### Films with (001) faces: mean nearest-neighbour distance and surface energy

The data set covers 9 films with (001) faces. For each of them it gives the mean nearest-neighbour distance and surface energy, calculated with SevenNet-0 using SevenNet.

```
crystal,crystal structure,film,mean nearest-neighbour distance (Å),surface energy (J/m²)
HfN(001),rock salt,11.3 Å,2.169,1.14
MnSi(001),P2_13,6.7 Å,2.333,1.84
Ti2C(001),Fd-3m,6.5 Å,2.080,1.80
RhRu(001),C2/m,12.3 Å,2.605,2.20
Cu(001),fcc,10.9 Å,2.538,1.48
ZnSb2O6(001),P4_2/mnm,4.7 Å,1.916,1.84
Rh3Te4(001),C2/m,11.9 Å,2.599,0.78
NiRuSiGe(001),P2_1/m,19.4 Å,2.370,0.97
NiCu5(001),P2/m,12.5 Å,2.514,1.17
```

At the top end of the mean nearest-neighbour distance range stands RhRu(001) with 2.605 Å. The bottom end is ZnSb2O6(001) with 1.916 Å. Between mean nearest-neighbour distance and surface energy there is no evident trend across the listed crystals. For RhRu(001) the mean nearest-neighbour distance is 2.605 Å, for Rh3Te4(001) it is 2.599 Å, almost the same. The surface energy differs clearly, with 2.20 J/m² for RhRu(001) and 0.78 J/m² for Rh3Te4(001).